**Band gap and electron affinity calculated for films with (010) faces that contain oxygen**

This table records the calculated band gap and electron affinity for 9 films with (010) faces that contain oxygen. All calculations were done with rSCAN in VASP 6.6.1. The geometries came from an earlier relaxation with PBEsol.

| crystal | crystal structure | film | band gap (eV) | electron affinity (eV) |
|---|---|---|---|---|
| HfO2(010) | P2_1/c | 10.3 Å | 2.194 | 1.609 |
| Na2SO4(010) | Fddd | 12.2 Å | 5.125 | 1.710 |
| Li2HfO3(010) | C2/c | 4.5 Å | 2.621 | 2.445 |
| Bi2O3(010) | P2_1/c | 16.2 Å | 2.438 | 2.840 |
| CsRbCu2O4(010) | Amm2 | 10.2 Å | 0.830 | 2.949 |
| TiSiN2O(010) | Cc | 11.6 Å | 2.140 | 3.325 |
| TaVO5(010) | P2_1/m | 7.4 Å | 1.927 | 5.052 |
| SiGeO4(010) | Cmmm | 15.3 Å | 2.678 | 5.408 |
| TiO2(010) | Pbca | 13.8 Å | 2.672 | 5.548 |

No clear connection between the band gap and the electron affinity was found in this set. Although their band gap was almost equal, at 2.621 eV for Li2HfO3(010) and 2.672 eV for TiO2(010), the electron affinity differed clearly, with 2.445 eV for Li2HfO3(010) and 5.548 eV for TiO2(010).